Listed here are the change in volume per atom, maximum atomic spin moment and distance to the site's neighbours of 8 point defects in crystals that contain nitrogen, each value calculated with r2SCAN in GPAW.

```
crystal	crystal structure	defect	change in volume (%)	max. spin moment of an atom (μB)	mean distance to neighbours (Å)
NaNO2	Imm2	25% C	0.99	0.20	1.24
Si2GeN4	P2_1/m	C-doped, cell of 28 atoms	1.34	0.25	1.82
Si3N4	I-43d	C-doped, cell of 28 atoms	1.22	0.25	1.82
Si5GeN8	Pm	6.25% C	1.35	0.26	1.84
Si3Ge3N8	P31c	Sb-doped, cell of 28 atoms	2.80	0.18	2.03
HfGe5N8	I-4	Sb-doped, cell of 28 atoms	2.90	0.13	2.13
SiGe5N8	Pm	Bi-doped, cell of 28 atoms	4.74	0.13	2.13
AlN	zinc blende	Cd-doped, cell of 54 atoms	1.68	0.07	2.15
```

The distance to the site's neighbours and the maximum atomic spin moment tend to move in opposite directions, with some exceptions. One deviation concerns Si5GeN8 with 6.25% C and NaNO2 with 25% C: with 1.84 Å against 1.24 Å, Si5GeN8 with 6.25% C has the larger distance to the site's neighbours, yet its maximum atomic spin moment, 0.26 μB, is larger than the 0.20 μB of NaNO2 with 25% C. A mean maximum atomic spin moment of 0.21 μB is found for the 5 crystals that contain silicon, against 0.13 μB for the remaining ones.